Scope: 8 sheets that contain sulfur. Quantities: layer spacing and electron affinity. Method: optB88-vdW, run in CP2K 2026.2.

| crystal | form | layer spacing (Å) | electron affinity (eV) |
|---|---|---|---|
| WS2 | turned 180°, S over W | 6.28 | 4.1 |
| MoS2 | 3 layers | 6.24 | 4.5 |
| HfS2 | 3 layers | 5.79 | 5.4 |
| Sb2S3 | 2 layers | 9.18 | 5.6 |
| ZrHfS4 | 3 layers | 5.83 | 5.7 |
| ZrS2 | parallel, S over S | 6.35 | 5.7 |
| Hf2SnS6 | 2 layers | 5.91 | 6.0 |
| ZrSnS4 | 2 layers | 5.84 | 6.7 |

- In this table, the layer spacing and the electron affinity show no clear relation.
- HfS2 and ZrSnS4 have nearly the same layer spacing (5.79 Å and 5.84 Å) but clearly different electron affinities (5.4 eV and 6.7 eV).
- The layer spacing ranges from 5.79 Å for HfS2 to 9.18 Å for Sb2S3.